## Crystals of space group Pm that contain tellurium: mean nearest-neighbour distance and lattice parameter b

Here we compare 10 crystals of space group Pm that contain tellurium. For each one the table gives the mean nearest-neighbour distance and lattice parameter b. The values come from optB88-vdW calculations in CP2K.

<table>
<tr><th>crystal</th><th>mean nearest-neighbour distance (Å)</th><th>b (Å)</th></tr>
<tr><td>W4Te3Se2S3</td><td>2.5610</td><td>3.341</td></tr>
<tr><td>Nb2W2TeSe7</td><td>2.5935</td><td>3.457</td></tr>
<tr><td>Ta2W2TeSe7</td><td>2.5942</td><td>3.449</td></tr>
<tr><td>TaPtTe2Se2</td><td>2.6185</td><td>3.732</td></tr>
<tr><td>Ti2W2Te6SeS</td><td>2.6419</td><td>3.601</td></tr>
<tr><td>W3MoTe6Se2</td><td>2.7135</td><td>3.508</td></tr>
<tr><td>NbW3Te6Se2</td><td>2.7217</td><td>3.512</td></tr>
<tr><td>WMo3Te7S</td><td>2.7222</td><td>3.528</td></tr>
<tr><td>Ta3WTe7Se</td><td>2.7865</td><td>3.599</td></tr>
<tr><td>Cd3HgTe4</td><td>2.8822</td><td>4.710</td></tr>
</table>

At the top of the mean nearest-neighbour distance scale stands Cd3HgTe4, with 2.8822 Å. At the bottom stands W4Te3Se2S3, with 2.5610 Å. The lattice parameter b and the mean nearest-neighbour distance tend to rise together. A larger lattice parameter b usually goes with a larger mean nearest-neighbour distance.

An exception is TaPtTe2Se2 against NbW3Te6Se2: TaPtTe2Se2 has the larger lattice parameter b of the two (3.732 Å against 3.512 Å), yet its mean nearest-neighbour distance of 2.6185 Å is smaller than that of NbW3Te6Se2 (2.7217 Å). Ti2W2Te6SeS and WMo3Te7S give one more counterexample. Here Ti2W2Te6SeS has the larger lattice parameter b: 3.601 Å versus 3.528 Å. But the mean nearest-neighbour distance of Ti2W2Te6SeS is 2.6419 Å, and that value is smaller than the 2.7222 Å of WMo3Te7S.